Point defects in crystals that contain silicon: defect formation energy, outward shift of the neighbours and maximum shift of a host atom

The table below lists the defect formation energy, outward shift of the neighbours and maximum shift of a host atom of 8 point defects in crystals that contain silicon. All values were calculated with PBE using GPAW.

```
crystal	crystal structure	defect	defect formation energy (eV)	mean outward shift of neighbours (Å)	max. shift of a host atom (Å)
Si2Pb3C3	–	C vacancy (site 1 of 3), sheet, cell of 31 atoms	-1.90	-1.669	1.669
Si8Ge3Sn	P3m1	Ge vacancy (site 3 of 3), cell of 35 atoms	3.07	-0.344	0.624
SiGeO4	C222_1	O vacancy (site 1 of 2), cell of 23 atoms	3.70	-0.286	0.480
Si3Ge	P3m1	Si vacancy (site 8 of 9), cell of 35 atoms	3.45	-0.215	0.506
Si5Ge	P3m1	Si vacancy (site 7 of 10), cell of 35 atoms	3.37	-0.186	0.245
Si2Ge	Imm2	Si vacancy (next to 2 Ge and 2 Si), cell of 29 atoms	3.20	-0.155	0.244
SiGe2Sn	R3m	Ge-on-Si antisite, cell of 28 atoms	-0.17	0.051	0.052
NbSi2C3	P3m1	Si vacancy (site 1 of 2), cell of 23 atoms	5.40	0.240	0.276
```

The maximum shift of a host atom of the C vacancy in Si2Pb3C3, 1.669 Å, is the largest in the table, while that of the Ge-on-Si antisite in SiGe2Sn, 0.052 Å, is the smallest. The outward shift of the neighbours and the maximum shift of a host atom tend to move in opposite directions: where the outward shift of the neighbours is larger, the maximum shift of a host atom is mostly smaller. The tendency is not without exceptions. Compare the Si vacancy in NbSi2C3 with the Si vacancy in Si2Ge: the outward shift of the neighbours of the Si vacancy in NbSi2C3, 0.240 Å, is larger than the −0.155 Å of the Si vacancy in Si2Ge, and yet the maximum shift of a host atom of the Si vacancy in NbSi2C3, 0.276 Å, is larger than that of the Si vacancy in Si2Ge, 0.244 Å.

All defects here carry no charge. Their energies are given for atoms exchanged with the pure elements.